# Summary of mean nearest-neighbour distance and minimum direct gap in films with (10-10) faces

Below are mean nearest-neighbour distance and minimum direct gap of 12 films with (10-10) faces, all computed with r2SCAN using VASP 6.6.1.

| crystal | crystal structure | film | mean nearest-neighbour distance (Å) | minimum direct gap (eV) |
|---|---|---|---|---|
| MgTe(10-10) | wurtzite | 15.8 Å | 2.754 | 3.06 |
| HgS(10-10) | wurtzite | 14.4 Å | 2.517 | 0.54 |
| GaSb(10-10) | wurtzite | 15.2 Å | 2.632 | 0.82 |
| AlInO3(10-10) | P6_3/mmc | 8.5 Å | 1.902 | 2.06 |
| GaAs(10-10) | wurtzite | 13.7 Å | 2.424 | 1.22 |
| InSb(10-10) | wurtzite | 4.0 Å | 2.811 | 1.67 |
| CdPbSe2(10-10) | P6_3mc | 11.0 Å | 2.709 | 1.72 |
| MgO(10-10) | wurtzite | 11.4 Å | 1.927 | 3.65 |
| ZnO(10-10) | wurtzite | 11.2 Å | 1.923 | 1.26 |
| ZnPbSeS(10-10) | P6_3mc | 3.4 Å | 2.445 | 2.03 |
| LiGaPb2O6(10-10) | P-31m | 18.7 Å | 1.995 | 0.38 |
| CsCaBr3(10-10) | P6_3/mmc | 13.4 Å | 3.060 | 4.93 |

In this set, the minimum direct gap does not follow the mean nearest-neighbour distance in any clear way. CsCaBr3(10-10) shows the largest minimum direct gap here (4.93 eV), while LiGaPb2O6(10-10) shows the smallest (0.38 eV).